# Computed values of distance to the site's neighbours, change in volume per atom and maximum atomic spin moment: point defects in crystals that contain bismuth

For each of 7 point defects in crystals that contain bismuth, the table gives distance to the site's neighbours, change in volume per atom and maximum atomic spin moment. The values come from calculations with r2SCAN, carried out in the unnamed plane-wave code.

| crystal | crystal structure | defect | mean distance to neighbours (Å) | change in volume (%) | max. spin moment of an atom (μB) |
|---|---|---|---|---|---|
| ScFeBi2O6 | R3 | 4.17% Cl | 2.881 | 10.962 | 3.7 |
| BiFeO3 | R3c | P-doped, cell of 30 atoms | 2.253 | 4.868 | 3.7 |
| Mg2BiAsO6 | Cmcm | 4.17% P | 2.189 | 3.157 | 0.4 |
| SrBiClO2 | Cmcm | 16.7% Se | 3.596 | 0.799 | 0.5 |
| NaBiS2 | R-3m | As-doped, cell of 28 atoms | 2.931 | 0.720 | 0.2 |
| MoBi6O12 | R-3 | Ge-doped, cell of 57 atoms | 2.442 | -0.298 | 0.5 |
| NbBiO4 | Pnna | Ge-doped, cell of 48 atoms | 1.924 | -0.457 | 0.1 |

Where the change in volume per atom is larger, the maximum atomic spin moment is mostly larger as well. The tendency does not hold in every case. Compare Mg2BiAsO6 with 4.17% P and Ge-doped MoBi6O12: the former has the larger change in volume per atom (3.157 % against -0.298 %), but its maximum atomic spin moment is smaller (0.4 μB against 0.5 μB).